Lattice parameter a and elastic constant C12 of crystals of space group F-43m that contain antimony

Collected here are 6 crystals of space group F-43m that contain antimony together with their lattice parameter a and elastic constant C12, as calculated in MACE 0.3.16 with MACE-MPA-0.

| crystal | a (Å) | C12 (GPa) |
|---|---|---|
| Li5SbO | 7.831 | 14.6 |
| Mn2FeSb | 6.011 | 105.8 |
| InAu4Sb | 7.994 | 83.3 |
| Cu2AuSb | 6.497 | 110.2 |
| In2AuSb | 7.380 | 56.9 |
| KSrNbSbO6 | 8.264 | 34.6 |

At 110.2 GPa, the elastic constant C12 of Cu2AuSb is the highest in the table. At the other end stands Li5SbO, whose elastic constant C12 of 14.6 GPa is the lowest. Crystals with a higher elastic constant C12 tend to have a smaller lattice parameter a. InAu4Sb and Li5SbO provide a counterexample. The elastic constant C12 of InAu4Sb is higher (83.3 GPa against 14.6 GPa), but the lattice parameter a of InAu4Sb is larger (7.994 Å against 7.831 Å).